# Minimum direct gaps of crystals that contain platinum

What follows is a table of minimum direct gaps for 15 crystals that contain platinum, computed with LDA in GPAW. Before these runs, all structures were relaxed with r2SCAN+D3(BJ). Mean atomic masses are taken from the formulas rather than calculated.

| crystal | minimum direct gap (eV) | mean atomic mass (u) |
|---|---|---|
| TiPtS4 (P2/m) | 0.5 | 62 |
| ZrPtSe2S2 (Pm) | 0.6 | 85 |
| HfPt3Se5S3 (Pm) | 0.6 | 105 |
| HfPtSe2S2 (Pm) | 0.6 | 99 |
| Pt2SnSe4S2 (C2) | 0.7 | 99 |
| ZrPtS4 (P2/m) | 0.8 | 69 |
| HfPtS4 (P2/m) | 0.8 | 84 |
| PtS2 (P6_3mc) | 0.9 | 86 |
| HfPtSe3S (P3m1) | 0.9 | 107 |
| PtSn2Se5S (Cm) | 1.0 | 95 |
| PtSnSe2S2 (P2/m) | 1.0 | 89 |
| PtSnS4 (P2/m) | 1.3 | 74 |
| Pt2Sn2SeS7 (Cm) | 1.3 | 78 |
| PtSnS4 (P3m1) | 1.4 | 74 |
| PtO2 (CdI2 type) | 1.9 | 76 |

The largest minimum direct gap in the table belongs to PtO2 at 1.9 eV, and the smallest to TiPtS4 at 0.5 eV. There's no obvious connection between mean atomic mass and minimum direct gap in these numbers.

As with any calculation of this kind, it is not clear from these results whether all of these crystals can be made. Some have never been made.